This table summarizes densities of states near the Fermi level of 11 crystals of space group Pmm2, as computed at the PBEsol level with VASP 6.6.1. The structures used here come from relaxations with PBE. Mean atomic masses follow directly from the chemical formulae and were not computed.

```
crystal     DOS within 0.2 eV of the Fermi level (states/eV per atom)  mean atomic mass (u)
CrMoN2                                                           0.64                  44.0
CuAu5Sn2                                                         0.30                 160.7
AlAg6Bi                                                          0.28                 110.4
CoNiCu2                                                          0.91                  61.2
CuAg5Sn2                                                         0.29                 105.0
SiSn2C                                                           0.46                  69.4
AlAg6Pb                                                          0.27                 110.2
MnFeCo2Ni4                                                       0.99                  57.9
SiSn2Pb                                                          0.13                 118.2
ZrNi6Mo                                                          0.81                  67.4
ZrPd6Mo                                                          0.70                 103.2
```

The highest density of states near the Fermi level in the table belongs to MnFeCo2Ni4 (0.99 states/eV per atom), the lowest to SiSn2Pb (0.13 states/eV per atom). A higher density of states near the Fermi level mostly goes with a lower mean atomic mass, though not in every case. For CuAu5Sn2 and AlAg6Pb, the trend is reversed: 0.30 states/eV per atom against 0.27 states/eV per atom in density of states near the Fermi level, but 160.7 u against 110.2 u in mean atomic mass, so the mean atomic mass of CuAu5Sn2 is higher. Likewise, CoNiCu2 shows a higher density of states near the Fermi level than CrMoN2 (0.91 states/eV per atom versus 0.64 states/eV per atom), while its mean atomic mass (61.2 u) is higher than that of CrMoN2 (44.0 u). Crystals that contain nickel (3 in total) have a mean density of states near the Fermi level of 0.90 states/eV per atom, against 0.38 states/eV per atom for the others.